### Data: mean nearest-neighbour distance, band gap and density of crystals of space group Cmmm that contain oxygen

Calculated mean nearest-neighbour distance, band gap and density of 7 crystals of space group Cmmm that contain oxygen are given below. Method: rev-vdW-DF2. Program: VASP 6.6.1. Mean atomic masses are taken from the formulas, not from the calculations.

```
crystal	mean atomic mass (u)	mean nearest-neighbour distance (Å)	band gap (eV)	density (g/cm³)
NbWO4	56.8	2.004	0.00	8.1
PdWO4	59.0	1.950	0.00	7.7
NiWO4	51.1	1.936	0.00	8.0
W2O5	64.0	1.914	0.00	8.1
VBO4	21.0	1.733	0.17	4.2
SiCO4	17.3	1.635	2.10	3.8
NbBO4	28.0	1.606	0.89	4.9
```

Of the crystals listed, 4 contain tungsten. Their mean density is 8.0 g/cm³, against 4.3 g/cm³ for the others. Density and band gap tend to move in opposite directions: where density is higher, band gap is mostly smaller. Compare NbBO4 and VBO4: density 4.9 g/cm³ against 4.2 g/cm³, band gap 0.89 eV against 0.17 eV. Here the higher density comes with a band gap that is larger.